Computed values of volume per atom, maximum zone-centre phonon frequency without LO shift, lattice parameter c and density: crystals with the hcp structure

For each of 11 crystals with the hcp structure, the table gives volume per atom, maximum zone-centre phonon frequency without LO shift, lattice parameter c and density. The values come from calculations with MACE-MPA-0, carried out in MACE 0.3.16.

```
crystal,volume per atom (Å³),"max. phonon at Γ, no LO shift (cm⁻¹)",c (Å),density (g/cm³)
Mn,11.0,135.3,4.07,8.3
Be,7.8,681.3,3.54,1.9
Pt,15.9,154.7,4.74,20.4
Lu,29.1,71.0,5.52,10.0
Au,18.1,129.0,4.84,18.1
Al,16.5,234.0,4.75,2.7
In,27.4,96.2,5.58,7.0
Ta,18.6,122.2,5.13,16.2
Sn,27.5,80.2,5.59,7.2
Sc,24.3,224.1,5.11,3.1
V,13.6,280.6,4.70,6.2
```

Where the maximum zone-centre phonon frequency without LO shift is higher, the lattice parameter c is mostly smaller. Against the trend, Al, although its maximum zone-centre phonon frequency without LO shift (234.0 cm⁻¹) is higher than that of Mn (135.3 cm⁻¹), has a lattice parameter c of 4.75 Å, which is larger than the 4.07 Å of Mn. Across the table, the maximum zone-centre phonon frequency without LO shift ranges from 71.0 cm⁻¹ for Lu to 681.3 cm⁻¹ for Be.